Distance to the site's neighbours and change in volume per atom across a set of point defects in crystals that contain potassium

Calculated values of distance to the site's neighbours and change in volume per atom for 8 point defects in crystals that contain potassium are collected in the table. The calculations used PBEsol in VASP.

```json
[
  {"crystal": "KAlSiO4", "crystal structure": "P6_3", "defect": "12.5% N", "mean distance to neighbours (Å)": 1.761, "change in volume (%)": 2.26},
  {"crystal": "KSnO3", "crystal structure": "P4mm", "defect": "25% Pb", "mean distance to neighbours (Å)": 2.122, "change in volume (%)": 2.25},
  {"crystal": "KMgF3", "crystal structure": "cubic perovskite", "defect": "Sb-doped, cell of 35 atoms", "mean distance to neighbours (Å)": 2.273, "change in volume (%)": 7.16},
  {"crystal": "CsKH2F4", "crystal structure": "I422", "defect": "Ca-doped, cell of 32 atoms", "mean distance to neighbours (Å)": 2.400, "change in volume (%)": 1.82},
  {"crystal": "KAlSb4", "crystal structure": "Pnma", "defect": "3.12% Te", "mean distance to neighbours (Å)": 2.860, "change in volume (%)": 0.14},
  {"crystal": "KNiPS4", "crystal structure": "P4_2/mnm", "defect": "Ca-doped, cell of 28 atoms", "mean distance to neighbours (Å)": 3.053, "change in volume (%)": -5.52},
  {"crystal": "K4CdAs2", "crystal structure": "R-3m", "defect": "Ca-doped, cell of 28 atoms", "mean distance to neighbours (Å)": 3.616, "change in volume (%)": -2.75},
  {"crystal": "KNi2Se2", "crystal structure": "I4/mmm", "defect": "Rb-doped, cell of 25 atoms", "mean distance to neighbours (Å)": 3.624, "change in volume (%)": 1.23}
]
```

A tendency is clear: where the change in volume per atom is larger, the distance to the site's neighbours is mostly smaller. Rb-doped KNi2Se2 runs against this: its change in volume per atom is larger than that of Ca-doped KNiPS4 (1.23 % against −5.52 %), yet its distance to the site's neighbours, 3.624 Å, is larger than the 3.053 Å of Ca-doped KNiPS4. With 7.16 %, Sb-doped KMgF3 has the largest change in volume per atom in the table, while Ca-doped KNiPS4 has the smallest, −5.52 %.